### Point defects in crystals that contain sulfur, calculated change in volume per atom and distance to the site's neighbours

Listed here are 11 point defects in crystals that contain sulfur with their change in volume per atom and distance to the site's neighbours. I obtained every value from PBEsol+D3 calculations run in SIESTA 5.4.2.

| crystal | crystal structure | defect | change in volume (%) | mean distance to neighbours (Å) |
|---|---|---|---|---|
| MgHgS2 | P3m1 | 25% Ga | -1.2 | 2.363 |
| ZnCd3Se2S2 | R3m | 25% Cl | 3.0 | 2.739 |
| Hg8Se3S5 | P3m1 | 20% As | 0.8 | 2.550 |
| MgCdSeS | R3m | 25% Br | 3.9 | 2.778 |
| Zn3Cd5Se4S4 | Cm | 20% Ga | -1.7 | 2.395 |
| Zn2Hg2SeS3 | P3m1 | Sb-doped, cell of 32 atoms | 0.0 | 2.562 |
| Mg3Se2S | P-3m1 | 16.7% Al | -0.3 | 2.676 |
| ZnS | zinc blende | O-doped, cell of 32 atoms | -2.9 | 2.023 |
| GaIn3Se2S2 | Pm | 12.5% Br | 0.5 | 2.805 |
| SnSeS | P6_3mc | 25% Sb, +1.6% biaxial strain in the (0001) plane | 0.4 | 2.906 |
| AgBS2 | I-42d | 12.5% Pb | 2.1 | 2.724 |

As a rule, a larger distance to the site's neighbours goes with a larger change in volume per atom in this table, with some exceptions. SnSeS with 25% Sb and ZnCd3Se2S2 with 25% Cl go against this: SnSeS with 25% Sb has the larger distance to the site's neighbours of the two (2.906 Å against 2.739 Å), yet its change in volume per atom is smaller (0.4 % against 3.0 %).